Maximum atomic spin moment and volume per atom in a set of crystals that contain titanium

To get a feel for how such data can be read, we start from a table of 10 crystals that contain titanium. Their maximum atomic spin moment and volume per atom were calculated with BEEF-vdW in VASP 6.6.1. The mean atomic mass is listed only for comparison, since it can be found from the formula without any calculation.

```
crystal,structure,max. spin moment of an atom (μB),volume per atom (Å³),mean atomic mass (u)
Ti2MnCoSb2,R3m,2.0,18.01,75.5
Ti2FeCoSb2,R3m,1.1,17.43,75.7
TiAlCu,Imma,0.8,14.85,46.1
Ti3Cu4,I4/mmm,0.3,14.24,56.8
TiCu3,Cu3Au type,0.9,13.83,59.6
Ti3Co4,I4/mmm,1.4,13.25,54.2
TiNiO3,R-3,1.5,10.39,30.9
Ti3CrN4,Pm-3m,2.4,9.47,31.5
TiCrN2,P4/mmm,2.5,9.32,32.0
TiCr3N4,Pm-3m,2.6,9.22,32.5
```

Of all the crystals listed, TiCr3N4 has the largest maximum atomic spin moment (2.6 μB) and Ti3Cu4 the smallest (0.3 μB). In most cases, the crystal with the larger maximum atomic spin moment of a pair is also the one whose volume per atom is smaller, so one property tends to fall as the other rises. We should not expect the rule to hold for every pair. For Ti2MnCoSb2 and TiCu3, the maximum atomic spin moment values are 2.0 μB and 0.9 μB, so Ti2MnCoSb2 has the larger one, but the volume per atom values are 18.01 Å³ and 13.83 Å³, and the volume per atom of Ti2MnCoSb2 is larger. Likewise, Ti2FeCoSb2 and Ti3Cu4 do not follow the pattern. With 1.1 μB, Ti2FeCoSb2 has the larger maximum atomic spin moment, compared with 0.3 μB for Ti3Cu4, and yet the volume per atom of Ti2FeCoSb2, which is 17.43 Å³, is larger than that of Ti3Cu4, which is 14.24 Å³.